## Volume per atom, density, maximum zone-centre phonon frequency without LO shift and formation energy of crystals of three elements

The table below lists volume per atom, density, maximum zone-centre phonon frequency without LO shift and formation energy for 14 crystals of three elements, all calculated with SevenNet-0 in SevenNet 0.13.0.

| crystal | structure | volume per atom (Å³) | density (g/cm³) | max. phonon at Γ, no LO shift (cm⁻¹) | formation energy (eV/atom) |
|---|---|---|---|---|---|
| NbGeO3 | Amm2 | 14.0 | 5.08 | 415.70 | -1.8030 |
| TaSN | P2_1/c | 13.5 | 9.30 | 631.69 | -0.8823 |
| Zr2Hf3N5 | R-3m | 11.9 | 10.96 | 488.46 | -1.7590 |
| Fe2Co5Ni3 | P3m1 | 10.5 | 9.21 | 343.81 | 0.0609 |
| Zn3Sn2O5 | R3m | 15.0 | 5.69 | 500.05 | -1.2299 |
| LuGaIn2 | P4/mmm | 22.7 | 8.66 | 105.12 | -0.3769 |
| Co2RhIr | R-3m | 12.6 | 13.60 | 238.90 | 0.0636 |
| Zr3PtSi4 | Pm | 17.4 | 6.94 | 373.86 | -0.7678 |
| Ag2SnF6 | P-31m | 16.3 | 5.08 | 491.69 | -1.8388 |
| NbCuO3 | R3c | 11.5 | 5.90 | 781.05 | -1.8377 |
| Al2Cu9Ru | P-3m1 | 12.5 | 8.02 | 269.07 | -0.0076 |
| Sr2NF | R-3m | 19.4 | 4.46 | 381.40 | -1.8763 |
| ScVGe4 | F222 | 16.5 | 6.47 | 275.13 | -0.3407 |
| AlPtMo6 | P-4m2 | 15.6 | 10.61 | 278.34 | -0.2616 |

- NbCuO3 comes out with the highest maximum zone-centre phonon frequency without LO shift, 781.05 cm⁻¹. The lowest maximum zone-centre phonon frequency without LO shift belongs to LuGaIn2, at 105.12 cm⁻¹.
- There is a general tendency for a higher formation energy to come with a lower maximum zone-centre phonon frequency without LO shift.
- TaSN and Sr2NF don't fit this. The formation energy of TaSN is higher (-0.8823 eV/atom vs. -1.8763 eV/atom), but its maximum zone-centre phonon frequency without LO shift of 631.69 cm⁻¹ is higher than the 381.40 cm⁻¹ of Sr2NF.
- Likewise for Fe2Co5Ni3 and LuGaIn2: with 0.0609 eV/atom against -0.3769 eV/atom, Fe2Co5Ni3 has the higher formation energy, yet Fe2Co5Ni3 is the one whose maximum zone-centre phonon frequency without LO shift is higher (343.81 cm⁻¹ vs. 105.12 cm⁻¹).